The workflow computed volume per atom and density for 8 crystals that contain zinc. It used PBE as the method and the unnamed code as the program. The results are collected in the following table. The column for mean atomic mass does not come from the calculations. It is derived from the formula of each crystal.

```
crystal,structure,mean atomic mass (u),volume per atom (Å³),density (g/cm³)
Zn2BeO3,I4/mmm,31.3,12.55,4.14
MgZn5O6,Cmmm,37.3,10.07,6.15
ZnBe2Te2O,P6/mmm,59.1,33.27,2.95
Zn2SnO,P-6m2,66.4,21.25,5.19
RbZn2,P6/mmm,72.1,32.11,3.73
ZnBe3Te4,P-43m,75.4,24.33,5.14
ZnCd2Se2S,R3m,80.0,26.40,5.03
Sr3Zn,Cu3Au type,82.1,41.14,3.31
```

For MgZn5O6, the density is 6.15 g/cm³. No other crystal in the table reaches this value. At the other end, ZnBe2Te2O has the lowest density, 2.95 g/cm³. The data show an inverse tendency. A higher density generally comes with a smaller volume per atom. Compare ZnBe3Te4 with Zn2BeO3. The density is 5.14 g/cm³ for ZnBe3Te4 and 4.14 g/cm³ for Zn2BeO3, so it is higher for ZnBe3Te4. The volume per atom is 24.33 Å³ for ZnBe3Te4 and 12.55 Å³ for Zn2BeO3, which is larger for ZnBe3Te4. ZnBe3Te4 is the denser of the two crystals. Its volume per atom is larger than that of Zn2BeO3. Its atoms, however, are heavier on average, at 75.4 u compared with 31.3 u.